# Densities of states near the Fermi level of crystals of space group Pmmm

We ran PBE calculations in GPAW for 11 crystals of space group Pmmm. The table shows the resulting densities of states near the Fermi level. We did not relax the structures with the same method. The relaxation was done before, with LDA. The mean atomic mass is not a calculated result. It follows from the formula.

```
crystal	mean atomic mass (u)	DOS within 0.2 eV of the Fermi level (states/eV per atom)
TiNbSi2	49	0.58
LiAlPbP2	61	0.39
Zn3TeC	67	0.21
Zn3SiTe	70	0.29
LiAlPbAs2	78	0.46
Zn3GeTe	79	0.31
AlCuPbAs2	90	0.36
Pt3SnS4	104	0.17
Pt3PbS4	115	0.40
AlAuPbAs2	116	0.34
LiAlPbBi2	132	0.52
```

Pt3SnS4 has the lowest density of states near the Fermi level of all entries. TiNbSi2 has the highest density of states near the Fermi level. Plot density of states near the Fermi level against mean atomic mass for these crystals. The points show no clear pattern. Of the crystals listed, 3 contain tellurium. Their density of states near the Fermi level averages 0.27 states/eV per atom, against 0.40 states/eV per atom for the others.